**Comparing ionisation energy, electron affinity and minimum direct gap across films that contain copper**

Here we have calculated the ionisation energy, electron affinity and minimum direct gap for 12 films that contain copper, using r2SCAN as the method and VASP as the program, and collected the results in a table. It is important to know that the atomic positions and cell shapes came from an earlier relaxation with PBEsol.

| crystal | crystal structure | film | ionisation energy (eV) | electron affinity (eV) | minimum direct gap (eV) |
|---|---|---|---|---|---|
| Li9CuO5(311) | – | 14 Å, Cu at the surface | 3.373 | 1.15 | 2.434 |
| La2YCu3O6(110) | C2/m | 7.2 Å | 4.086 | 1.41 | 2.689 |
| CaCuP(11-20) | P6_3/mmc | 4.0 Å | 3.859 | 2.74 | 1.192 |
| Ca2CuO3(010) | Immm | 7.6 Å | 4.161 | 3.38 | 0.827 |
| CuAgS(100) | Cmcm | 7.8 Å | 5.656 | 3.93 | 1.849 |
| AlInCu2O4(11-20) | R-3m | 7.7 Å | 4.483 | 3.97 | 0.513 |
| Cu2O(111) | Pn-3m | 9.8 Å | 4.859 | 4.12 | 0.744 |
| GaCuTe2(110) | I-42d | 6.4 Å | 5.089 | 4.69 | 0.740 |
| Cu2GeSe3(010) | Cc | 11.8 Å | 5.043 | 4.72 | 0.389 |
| CdCu2GeSe4(100) | I-42m | 11.5 Å | 5.833 | 4.87 | 0.977 |
| ScCuSe2(110) | I-42d | 8.0 Å | 6.034 | 5.01 | 1.131 |
| AlIn2Cu3O6(100) | – | 14 Å, O at the surface | 5.897 | 5.45 | 0.450 |

There is a clear trend between the electron affinity and the ionisation energy. On the whole, the crystals with a larger electron affinity also show a higher ionisation energy. Not every pair follows the trend, however. Cu2O(111) has a larger electron affinity than CuAgS(100), with 4.12 eV compared with 3.93 eV, but its ionisation energy of 4.859 eV is lower than the 5.656 eV of CuAgS(100).